We start from a table of 8 films that contain silicon. The columns give the surface energy and mean nearest-neighbour distance, which were obtained from PET-MAD-S 1.6 calculations run in UPET.

```
crystal       crystal structure    film  surface energy (J/m²)  mean nearest-neighbour distance (Å)
Sr2Si(010)                 Pnma  10.3 Å                    0.7                                3.106
LaSi(001)                  Pnma   6.0 Å                    1.2                                2.721
MoSi2(0001)              P6_222   6.6 Å                    2.0                                2.532
ZrHfSi2(010)             P2_1/m   5.7 Å                    2.0                                2.530
ZrSiS(100)               P4/nmm   7.0 Å                    1.7                                2.526
Co3Si(0001)            P6_3/mmc   5.9 Å                    2.4                                2.384
BSi2As(110)               I-42d   9.0 Å                    1.6                                2.048
SiO2(0001)               P3_221   7.4 Å                    2.5                                1.578
```

If we sort by mean nearest-neighbour distance, Sr2Si(010) comes out on top with 3.106 Å and SiO2(0001) ends up last with 1.578 Å. Here the two properties run against each other: where the surface energy is higher, the mean nearest-neighbour distance is usually smaller. An exception appears with MoSi2(0001) and BSi2As(110). Although MoSi2(0001) has the higher surface energy (2.0 J/m² against 1.6 J/m²), its mean nearest-neighbour distance of 2.532 Å is larger than the 2.048 Å of BSi2As(110).